### The mean nearest-neighbour distance and maximum atomic spin moment of films with (110) faces

The table below lists the mean nearest-neighbour distance and maximum atomic spin moment of 7 films with (110) faces, which I calculated with PBEsol in VASP.

| crystal | crystal structure | film | mean nearest-neighbour distance (Å) | max. spin moment of an atom (μB) |
|---|---|---|---|---|
| AlCo2Rh(110) | Pmmm | 8.4 Å | 2.489 | 1.5 |
| CoPt(110) | P4/mmm | 5.6 Å | 2.584 | 2.0 |
| FeNiB(110) | Fmmm | 7.1 Å | 2.030 | 2.7 |
| FeCo(110) | – | 8 Å, Fe at the surface | 2.380 | 2.8 |
| FeNi5(110) | Pmmm | 4.0 Å | 2.389 | 2.8 |
| Al2FeNi3(110) | – | 12 Å, Fe at the surface | 2.436 | 3.0 |
| EuS(110) | rock salt | 4.0 Å | 2.715 | 6.6 |

The maximum atomic spin moment ranges from 1.5 μB for AlCo2Rh(110) up to 6.6 μB for EuS(110). In this set, the mean nearest-neighbour distance and the maximum atomic spin moment appear to vary independently of each other. Of the crystals in the table, 3 contain cobalt. Their mean maximum atomic spin moment is 2.1 μB, against 3.8 μB for the remaining ones.